Values of mean nearest-neighbour distance, formation energy and density for 15 crystals that contain molybdenum are given below. They were calculated with UPET at the PET-OMat-S level.

```
crystal,mean nearest-neighbour distance (Å),formation energy (eV/atom),density (g/cm³)
Al2Mo (P6/mmm),2.600,-0.1464,5.5
Ag2Mo5 (Fmmm),2.701,0.2908,10.2
Ti3Cr2MoN6 (P-6),1.999,-0.8675,5.9
CrMoSb4 (P2/m),2.721,0.1616,7.5
Ti3CrMoN5 (I4mm),2.079,-1.2009,6.3
HfMoN2 (P4/mmm),2.171,-0.9812,11.4
MnMo (Cmmm),2.565,0.0996,9.2
Al5Ru3Mo3 (Cm),2.610,-0.1956,7.3
VCo2MoSi2 (Fmm2),2.356,-0.1567,6.4
TaNbCo12Mo2 (P-6m2),2.496,-0.1383,10.4
V2NiMoSi2 (R3m),2.435,-0.1109,6.1
ZrW2MoN4 (P3m1),2.184,-0.5792,11.9
TlMo6Se8 (R-3),2.579,-0.5132,6.9
CoMo (R-3m),2.648,0.2574,9.7
ZrTi2MoSi4 (Pm),2.508,-0.6551,5.3
```

The highest formation energy is found for Ag2Mo5, with 0.2908 eV/atom. The lowest is found for Ti3CrMoN5, with -1.2009 eV/atom. Where the formation energy is higher, the mean nearest-neighbour distance is mostly larger too. V2NiMoSi2 and Al5Ru3Mo3 go against this tendency. V2NiMoSi2 has the higher formation energy of the two (-0.1109 eV/atom against -0.1956 eV/atom). Yet its mean nearest-neighbour distance is smaller: 2.435 Å against 2.610 Å. VCo2MoSi2 and ZrTi2MoSi4 also break the trend. The formation energy is higher for VCo2MoSi2: -0.1567 eV/atom against -0.6551 eV/atom. The mean nearest-neighbour distance of VCo2MoSi2 is nevertheless smaller than that of ZrTi2MoSi4, at 2.356 Å against 2.508 Å.

These calculations do not tell us whether each crystal can be made. Some of them exist only on paper.